# Densities of states near the Fermi level of crystals of three elements

Using vdW-DF-cx in SIESTA, we calculated the densities of states near the Fermi level of 9 crystals of three elements, and the results are listed below. Before these calculations, the crystal structures were relaxed with PBE+D3(BJ). Unlike the other columns, the mean atomic mass comes straight from the formula rather than from the calculations.

| crystal | mean atomic mass (u) | DOS within 0.2 eV of the Fermi level (states/eV per atom) |
|---|---|---|
| LiTi3S6 (P-3m1) | 34 | 0.4 |
| Al2TeSe2 (R3m) | 68 | 0.2 |
| ReMoS4 (Cm) | 68 | 0.4 |
| Re2Se3S (P3m1) | 107 | 0.7 |
| AlB3Sb4 (Imm2) | 68 | 0.3 |
| Ta2WS6 (Cm) | 82 | 0.5 |
| ReWSe4 (P-6m2) | 114 | 0.6 |
| ZrTiSe4 (P2/m) | 76 | 0.2 |
| NbVSe4 (P2/m) | 77 | 0.6 |

There is a general tendency for the density of states near the Fermi level to be higher in crystals whose mean atomic mass is higher. Exceptions exist. Take ZrTiSe4: its mean atomic mass, 76 u, is higher than that of LiTi3S6, 34 u. Yet its density of states near the Fermi level, 0.2 states/eV per atom, is lower than that of LiTi3S6, 0.4 states/eV per atom.